Calculated substitution energy, distance to the site's neighbours and change in volume per atom of lanthanum-doped crystals

The table lists the substitution energy, distance to the site's neighbours and change in volume per atom of 8 lanthanum-doped crystals, calculated with r2SCAN+SOC in the unnamed code.

```
crystal   crystal structure                      defect  substitution energy (eV)  mean distance to neighbours (Å)  change in volume (%)
MoN                  P6_3mc  La-doped, cell of 32 atoms                      2.00                             2.40                   4.6
TiN               rock salt  La-doped, cell of 54 atoms                      4.59                             2.34                   3.4
YC2                  I4/mmm  La-doped, cell of 24 atoms                      0.43                             2.72                   2.9
YAl2            cubic Laves  La-doped, cell of 24 atoms                      0.37                             3.34                   1.4
YB4                  P4/mbm  La-doped, cell of 40 atoms                      0.36                             2.85                   1.4
Y5Si3              P6_3/mcm  La-doped, cell of 32 atoms                      0.51                             3.17                   1.2
BaGa6Ir              P4/mmm  La-doped, cell of 32 atoms                     -0.80                             3.41                  -1.6
Ba2SiTe4             P2_1/m  La-doped, cell of 28 atoms                      1.18                             3.39                  -2.2
```

- Of the crystals listed, La-doped BaGa6Ir has the largest distance to the site's neighbours (3.41 Å) and La-doped TiN the smallest (2.34 Å).
- There is a broad tendency for the change in volume per atom to fall as the distance to the site's neighbours rises, with some exceptions.
- La-doped MoN and La-doped TiN run against this trend. The distance to the site's neighbours of La-doped MoN is larger (2.40 Å versus 2.34 Å), while its change in volume per atom is larger (4.6 % versus 3.4 %).

Only neutral defects are considered, and the pure elements serve as the source and sink of atoms for their energies.